### Comparing band gap, formation energy and effective electron mass across crystals of space group P1

I calculated the band gap, formation energy and effective electron mass of 16 crystals of space group P1 with PBE. The program used was CP2K. The results are collected in the table. The calculations did not produce the mean atomic mass. It was worked out from the formula. We should keep one limit in mind. These calculations cannot tell whether each crystal can actually be made. Some are only known on paper.

```
crystal	mean atomic mass (u)	band gap (eV)	formation energy (eV/atom)	electron mass (mₑ)
Al2Ga4As3P3	54.2	1.1	-0.45	0.10
Si16Ge3C	34.0	0.4	0.08	0.28
Mg2Zn2Si4P5N3	30.5	1.1	-0.49	0.28
Li2Al2SiGe3O12	25.3	3.5	-2.19	0.44
Al5InWO12	32.9	3.0	-2.54	2.96
Mg4Si2GeSnN8	28.5	2.7	-0.75	0.29
GaInSiGeO7	36.1	2.4	-1.88	0.30
LuYAl6O12	30.9	3.8	-3.01	0.38
Li3NbTe4O12	40.8	3.0	-1.43	2.21
Zr3HfO8	48.3	3.7	-3.48	1.59
AlInSiGeO7	32.2	2.7	-2.16	0.35
Na8TeSeO10	27.5	1.5	-1.35	0.50
AlGa2In3N6	49.6	0.8	-0.30	0.10
Zn4Si2GeSnN8	38.8	1.9	-0.38	0.22
AlGa4InAs3P3	61.5	0.6	-0.38	0.06
Hf4As2BrClO4	86.9	1.2	-2.23	0.99
```

Most crystals with a higher formation energy show a smaller effective electron mass. This does not have to hold for every pair. Comparing Li3NbTe4O12 and LuYAl6O12 shows an exception. The formation energy is higher for Li3NbTe4O12 (−1.43 eV/atom) than for LuYAl6O12 (−3.01 eV/atom). The effective electron mass, however, is larger for Li3NbTe4O12 (2.21 mₑ) than for LuYAl6O12 (0.38 mₑ). The mean effective electron mass differs between two groups. It is 1.08 mₑ for the 9 crystals that contain oxygen. It is 0.19 mₑ for the others.